I computed maximum zone-centre phonon frequency without LO shift, formation energy, effective electron mass and volume per atom for 12 crystals of three elements with PBEsol, using Quantum ESPRESSO 7.5. The results are in the table.

```
crystal,structure,"max. phonon at Γ, no LO shift (cm⁻¹)",formation energy (eV/atom),electron mass (mₑ),volume per atom (Å³)
AlPS4,I-4,542.5,-0.5883,0.73,21.822
ZnHgS2,P3m1,324.8,-0.4629,0.06,22.129
CsCdBr3,P6_3/mmc,181.8,-1.4102,0.31,33.705
GaBiO3,Cm,630.9,-1.5786,0.36,12.898
CaSi6N8,Imm2,1079.4,-1.2267,1.45,11.758
K2BaS2,P-3m1,199.2,-1.4598,0.32,31.715
NbRhSi,half-Heusler,294.2,-0.6750,0.17,16.648
Si3CO8,Cmmm,954.4,-1.8891,0.56,7.512
GaAlSb2,P-4m2,325.3,-0.1195,0.11,28.773
PtSnO4,P2/m,753.2,-1.1088,3.43,11.438
Al2CO,P-4m2,803.0,-1.2544,0.25,11.101
NaGaSe2,I-42d,254.8,-0.8213,0.20,26.030
```

Of all entries, CaSi6N8 has the highest maximum zone-centre phonon frequency without LO shift (1079.4 cm⁻¹) and CsCdBr3 the lowest (181.8 cm⁻¹). A larger volume per atom tends to go with a lower maximum zone-centre phonon frequency without LO shift, though not in every case.

Compare CaSi6N8 and Al2CO. The volume per atom of CaSi6N8 is larger (11.758 Å³ against 11.101 Å³), but its maximum zone-centre phonon frequency without LO shift, 1079.4 cm⁻¹, is higher than that of Al2CO, 803.0 cm⁻¹. Averaged over the 4 crystals that contain oxygen, the maximum zone-centre phonon frequency without LO shift is 785.4 cm⁻¹. For the others it is 400.2 cm⁻¹.